### Overview of formation energy, mean nearest-neighbour distance and density for crystals of two elements

For 13 crystals of two elements, the table lists formation energy, mean nearest-neighbour distance and density. These are calculated values, obtained with MACE-MPA-0 in MACE. I worked out the mean atomic mass from each formula, so it isn't a product of the calculations.

\begin{tabular}{lrrrr}
\hline
crystal & mean atomic mass (u) & formation energy (eV/atom) & mean nearest-neighbour distance (Å) & density (g/cm³) \\
\hline
Al3Ge2 (P4/mbm) & 45.24 & 0.164 & 2.71 & 4.207 \\
GeAs3 (Im-3m) & 74.35 & 0.111 & 2.72 & 6.115 \\
TiTa3 (R-3m) & 147.68 & 0.045 & 2.85 & 13.739 \\
InBi (P4/nmm) & 161.90 & -0.011 & 3.13 & 8.456 \\
ZnAs (Pbca) & 70.15 & -0.116 & 2.48 & 5.710 \\
YCu5 (P6/mmm) & 67.77 & -0.191 & 2.58 & 7.422 \\
TaGe2 (P6\_222) & 108.74 & -0.232 & 2.70 & 11.148 \\
SiSe2 (P3\_121) & 62.01 & -0.317 & 2.31 & 3.910 \\
LaZn2 (P6/mmm) & 89.89 & -0.363 & 2.90 & 6.443 \\
LuAl3 (P6\_3/mmc) & 63.98 & -0.398 & 2.82 & 5.684 \\
CaGe2 (CdI2 type) & 61.78 & -0.458 & 2.72 & 4.401 \\
Bi2O3 (P-3m1) & 93.19 & -1.336 & 2.42 & 9.812 \\
SbO2 (rutile) & 51.25 & -1.398 & 2.15 & 6.125 \\
\hline
\end{tabular}

The density ranges from 3.910 g/cm³ for SiSe2 up to 13.739 g/cm³ for TiTa3. The table suggests that the mean atomic mass tends to be higher in crystals whose density is higher, at least as a rule. There are exceptions, such as SbO2 compared with LuAl3. The density is higher for SbO2, at 6.125 g/cm³ rather than 5.684 g/cm³, and yet the mean atomic mass is lower, at 51.25 u rather than 63.98 u. LuAl3 is the less dense of the two even though its atoms are heavier. The reason is that they take up more room, 18.692 Å³ per atom against 13.895 Å³ for SbO2.